This table holds calculated band gap, isotopically pure lattice thermal conductivity at 300 K and formation energy for 13 crystals that contain zinc. I ran the calculations in the unnamed plane-wave code at the r2SCAN level.

```
crystal,structure,band gap (eV),"lattice thermal conductivity at 300 K, single isotopes (W/(m K))",formation energy (eV/atom)
ZnHg3Te4,P-43m,0.000,1.00,-0.2812
ZnAg2GeTe4,I-4,0.410,1.54,-0.2207
Zn2CdHgTe4,R3m,0.647,1.81,-0.4492
Zn5Te4Se,R3m,1.178,10.38,-0.6031
Zn2InCuS4,I-42m,1.194,13.20,-0.8238
MgZnCd2Te4,Amm2,1.496,5.32,-0.6769
Mg2ZnCd2Te5,R3m,1.566,4.90,-0.7496
ZnCd2SeS2,Imm2,1.583,9.48,-0.8436
Zn2AlAgSe4,I-42m,1.661,3.43,-0.7843
MgZn4Te5,I-4m2,1.924,13.10,-0.6540
Zn2AlCuS4,I-42m,2.196,12.30,-0.9943
Zn2SeS,I-42d,2.240,18.94,-0.9170
InGaZnO4,Imma,2.292,14.06,-1.8496
```

In most pairs of crystals, the one with the higher isotopically pure lattice thermal conductivity at 300 K also has the larger band gap. I note Zn5Te4Se and Zn2AlAgSe4 as one departure from the rule. The isotopically pure lattice thermal conductivity at 300 K of Zn5Te4Se (10.38 W/(m K)) is higher than that of Zn2AlAgSe4 (3.43 W/(m K)), and still its band gap, 1.178 eV, is smaller than 1.661 eV. No crystal here has an isotopically pure lattice thermal conductivity at 300 K above that of Zn2SeS (18.94 W/(m K)) or below that of ZnHg3Te4 (1.00 W/(m K)). Averaged over the 4 crystals that contain sulfur, the isotopically pure lattice thermal conductivity at 300 K is 13.48 W/(m K). For the rest it is 6.17 W/(m K). I cannot tell from these calculations whether every crystal listed here can be made. Some are known only on paper.